We calculated the formation energy and band gap of 7 crystals of space group C2/m with PBE+D3(BJ), using Quantum ESPRESSO 7.5, and list them in the following table. The listed mean atomic mass derives from composition alone, not from the calculations.

```
crystal       mean atomic mass (u)  formation energy (eV/atom)  band gap (eV)
InSbTe3                     123.88                      -0.184            0.0
HgAsSe3                     102.48                       0.022            0.0
B2PN                         16.65                      -0.247            0.4
MgZnS10                      34.19                      -0.203            0.8
Bi2Sb4Te3Se6                117.44                      -0.230            0.3
Bi2Sb2Te5Se                 137.85                      -0.208            0.0
Bi4TeSe5                    135.84                      -0.347            0.2
```

Averaged over the 4 crystals that contain selenium, the band gap is 0.1 eV, against 0.4 eV for the rest. In most cases, the higher the mean atomic mass, the smaller the band gap. Bi4TeSe5 runs against this trend: its mean atomic mass is higher than that of HgAsSe3 (135.84 u against 102.48 u), yet its band gap is larger (0.2 eV against 0.0 eV).